Net spin moment per atom and volume per atom for a set of crystals that contain sulfur

This table lists the net spin moment per atom and volume per atom of 10 crystals that contain sulfur, which I calculated with PBE+U in VASP.

```
crystal     structure  net moment per atom (μB)  volume per atom (Å³)
NiSO4            Cmcm                     0.000                  11.1
GdBS3          Pna2_1                     0.000                  19.8
BaEu2Zr2S7     I4/mmm                     1.167                  25.9
RbCoS2O8         C2/m                     0.000                  15.9
FeSO4            Pnma                     0.000                  12.4
Ba3GdInS6        R-3c                     0.636                  27.3
BaGd2S4          Pnma                     2.000                  26.6
Eu2GeS4          P2_1                     2.000                  25.7
Sr2MnS3O9         P-1                     0.333                  15.6
EuZnS2           Pnma                     1.750                  22.9
```

As a rule, the net spin moment per atom is larger where the volume per atom is larger, though not in every case. This does not hold for Ba3GdInS6 and Eu2GeS4: Ba3GdInS6 has the larger volume per atom of the two, 27.3 Å³ against 25.7 Å³, and still the smaller net spin moment per atom, 0.636 μB against 2.000 μB. I split the table into the 3 crystals that contain europium and the others. The mean net spin moment per atom is 1.639 μB for the first group and 0.424 μB for the second.